For 9 point defects in crystals that contain aluminium, the distance to the site's neighbours and change in volume per atom were calculated with PBEsol using the unnamed plane-wave code, and the results are given below.

| crystal | crystal structure | defect | mean distance to neighbours (Å) | change in volume (%) |
|---|---|---|---|---|
| Ti4NbAl2C3 | R3m | 6.25% V | 2.025 | -0.8 |
| Al5GaN6 | P3m1 | C-doped, cell of 48 atoms | 1.952 | 0.8 |
| Al2Ga4P5N | C2 | 25% Ge | 2.314 | 1.3 |
| MnAlFe2 | Heusler | Co-doped, cell of 32 atoms | 2.428 | 0.1 |
| AlAs | NiAs type | Si-doped, cell of 36 atoms | 2.594 | -0.2 |
| Ti2AlN | P6_3/mmc | 12.5% Si | 2.857 | -0.9 |
| TiTaAl2 | P4/mmm | Zn-doped, cell of 32 atoms | 2.822 | -0.3 |
| Ba10Al10InBi | Pmm2 | 10% Y | 3.867 | -2.0 |
| Al2CoO4 | spinel | Ga-doped, cell of 56 atoms | 1.869 | 0.1 |

The distance to the site's neighbours generally runs against the change in volume per atom: a larger change in volume per atom mostly comes with a smaller distance to the site's neighbours. Al2Ga4P5N with 25% Ge has a larger change in volume per atom than Ga-doped Al2CoO4 (1.3 % against 0.1 %), yet its distance to the site's neighbours is larger: 2.314 Å against 1.869 Å. The 3 crystals that contain nitrogen have a mean change in volume per atom of 0.4 %, the others a mean of -0.5 %.